### Young's modulus, effective hole mass, volume per atom and effective electron mass for crystals of 5 elements

The table below lists 7 crystals of 5 elements with their Young's modulus, effective hole mass, volume per atom and effective electron mass. All values were calculated with PBEsol in the unnamed code.

| crystal | Young's modulus (GPa) | hole mass (mₑ) | volume per atom (Å³) | electron mass (mₑ) |
|---|---|---|---|---|
| KNaY4Cu2S8 (Amm2) | 82.9 | 0.64 | 21.4 | 0.74 |
| Ga2CuPSeS (C222_1) | 100.1 | 0.19 | 19.9 | 0.08 |
| Zn3In3As2PTe3 (Cm) | 65.7 | 0.38 | 27.6 | 0.03 |
| GaCd2AgSe3S (Cm) | 47.7 | 0.19 | 25.3 | 0.06 |
| AlGa4InAs2P4 (Cm) | 111.3 | 0.20 | 21.8 | 0.09 |
| Al3In3SbAs4P (Cm) | 80.3 | 0.17 | 25.8 | 0.07 |
| Al2GaInCu4O8 (C2/m) | 167.2 | 1.05 | 11.1 | 0.56 |

Zn3In3As2PTe3 comes out on top in volume per atom, at 27.6 Å³, while Al2GaInCu4O8 sits at the bottom with 11.1 Å³. Crystals with a higher Young's modulus tend to have a smaller volume per atom, though not in every case. An example that breaks the pattern: Zn3In3As2PTe3 (Young's modulus 65.7 GPa, volume per atom 27.6 Å³) and GaCd2AgSe3S (Young's modulus 47.7 GPa, volume per atom 25.3 Å³). Although the Young's modulus of Zn3In3As2PTe3 is higher, its volume per atom is larger. The mean volume per atom is 17.5 Å³ for the 3 crystals that contain copper and 25.1 Å³ for all others.